For 11 crystals that contain indium, the table gives the elastic constant C12, estimated Vickers hardness and transverse speed of sound. These are calculated values, obtained with PBEsol in VASP.

```
crystal             C12 (GPa)  estimated Vickers hardness (GPa)  transverse speed of sound (km/s)
Ga3InN4 (P-43m)           137                             13.21                              3.70
Ga3In2N5 (R3m)            102                             11.10                              3.36
Al2GaIn3N6 (P3m1)         109                             10.76                              3.49
InBP2 (P3m1)               53                              6.48                              3.12
In4AsP3 (R3m)              43                              4.66                              2.49
AlIn2As3 (P3m1)            41                              4.55                              2.44
In6SbAs2P3 (P-4m2)         30                              4.07                              2.27
InAs (wurtzite)            42                              3.88                              2.15
AlGa2InSb4 (P3m1)          34                              3.76                              2.17
In4SbAs2P (R3m)            39                              3.66                              2.11
AlIn2Sb3 (P3m1)            31                              3.47                              2.09
```

In this table, Ga3InN4 has the highest transverse speed of sound, at 3.70 km/s, and AlIn2Sb3 the lowest, at 2.09 km/s. If you sort the crystals by transverse speed of sound, the estimated Vickers hardness mostly increases along with it, though a few crystals break the pattern. The trend does not hold for Al2GaIn3N6 and Ga3In2N5. With 3.49 km/s against 3.36 km/s, Al2GaIn3N6 has the higher transverse speed of sound, and still its estimated Vickers hardness, at 10.76 GPa, is lower than that of Ga3In2N5, at 11.10 GPa. Taking only the 3 crystals that contain nitrogen, the mean transverse speed of sound is 3.52 km/s. The remaining crystals average 2.35 km/s.

One caution: calculations of this type do not show which of these crystals can be made, and some of them exist only on paper.